We calculated the Fermi velocity and degree of spin polarisation near the Fermi level of 10 crystals that contain manganese with LAK, using VASP 6.6.1. The results are given in the table. The crystal structures had been relaxed beforehand with PBEsol.

```
crystal  structure  mean Fermi velocity (×10⁵ m/s)  degree of spin polarisation (%)
Mn2NF         R-3m                             2.3                               25
MnCo2Pt       Pmmm                             2.8                               64
MnFeCo        I4mm                             4.0                               24
LaMg2Mn     P4/mmm                             4.0                                5
TiMnRh2    Heusler                             4.1                               34
LaMnAl2     P4/mmm                             4.2                               45
LuMnRh2    Heusler                             4.6                               30
MnNi2       I4/mmm                             5.0                               39
MnPdTe2      P-3m1                             6.5                               22
MnRh2Ge    Heusler                             6.5                               87
```

MnRh2Ge has the highest degree of spin polarisation near the Fermi level, at 87 %, and LaMg2Mn the lowest, at 5 %. The degree of spin polarisation near the Fermi level and the Fermi velocity show no clear relation in this table.